Computed formation energy and volume per atom for crystals of space group I-4m2 that contain germanium

In UPET, with PET-OMAD-S, the formation energy and volume per atom were calculated for 11 crystals of space group I-4m2 that contain germanium, and the table reports the results. From the formula alone follows the mean atomic mass, which is therefore not a calculated quantity.

| crystal | mean atomic mass (u) | formation energy (eV/atom) | volume per atom (Å³) |
|---|---|---|---|
| SrCuAuGe2 | 98.68 | -0.4596 | 19.51 |
| Sc2GeS4 | 41.54 | -1.4203 | 19.92 |
| In2GeS4 | 61.50 | -0.4101 | 21.09 |
| ScGeSbS4 | 52.51 | -0.7910 | 21.26 |
| InGeSbS4 | 62.49 | -0.2991 | 21.58 |
| InGe | 93.72 | 0.1620 | 22.06 |
| GeBiSbS4 | 75.94 | -0.2335 | 23.01 |
| InGeBiSe4 | 101.76 | -0.2621 | 25.16 |
| GeSb2Se4 | 90.29 | -0.1660 | 25.27 |
| GeBiSbSe4 | 102.75 | -0.2013 | 25.89 |
| Si2GeSn3 | 80.82 | 0.1165 | 27.22 |

Of all entries, Si2GeSn3 shows the largest volume per atom and SrCuAuGe2 the smallest, with 27.22 Å³ and 19.51 Å³ respectively. The volume per atom and the formation energy tend to rise together: crystals with a larger volume per atom mostly show a higher formation energy. The tendency does not hold for GeBiSbSe4 and InGe. Of the two, GeBiSbSe4 has the larger volume per atom (25.89 Å³ against 22.06 Å³), while its formation energy is lower: -0.2013 eV/atom against 0.1620 eV/atom. Averaged over the 3 crystals that contain selenium, the volume per atom comes to 25.44 Å³. For the others the mean is 21.96 Å³.